Results for crystals of three elements: Debye temperature, mean nearest-neighbour distance and shear modulus

Below you will find Debye temperature, mean nearest-neighbour distance and shear modulus of 9 crystals of three elements. The numbers come from PET-OMat-S calculations run in UPET 0.3.1. The average atomic mass needs no calculation of this kind, since the formula fixes it.

| crystal | structure | elastic Debye temperature (K) | mean nearest-neighbour distance (Å) | shear modulus (GPa) | mean atomic mass (u) |
|---|---|---|---|---|---|
| FeCoPd2 | Pmm2 | 302 | 2.623 | 46 | 81.9 |
| LiGaSi | half-Heusler | 476 | 2.545 | 47 | 34.9 |
| ZrHf5N6 | P-3m1 | 477 | 2.262 | 135 | 89.0 |
| FeCoNi2 | R-3m | 468 | 2.490 | 86 | 58.0 |
| Ni3PdPt4 | P4mm | 298 | 2.609 | 73 | 132.9 |
| LaPd2Si | R-3m | 199 | 2.694 | 20 | 95.0 |
| AlCu3Pt4 | I4/mmm | 284 | 2.636 | 62 | 124.7 |
| Nb2CuRu | P4/mmm | 329 | 2.740 | 56 | 87.6 |
| Al2NiCu | P4/mmm | 444 | 2.519 | 56 | 44.1 |

Sorting by mean nearest-neighbour distance mostly sorts by Debye temperature in reverse: crystals with a larger mean nearest-neighbour distance generally show a lower Debye temperature. Compare Nb2CuRu with Ni3PdPt4: Nb2CuRu has the larger mean nearest-neighbour distance, 2.740 Å against 2.609 Å, and still its Debye temperature is higher, 329 K against 298 K. The 3 crystals that contain palladium have a mean Debye temperature of 266 K, against 413 K for the rest.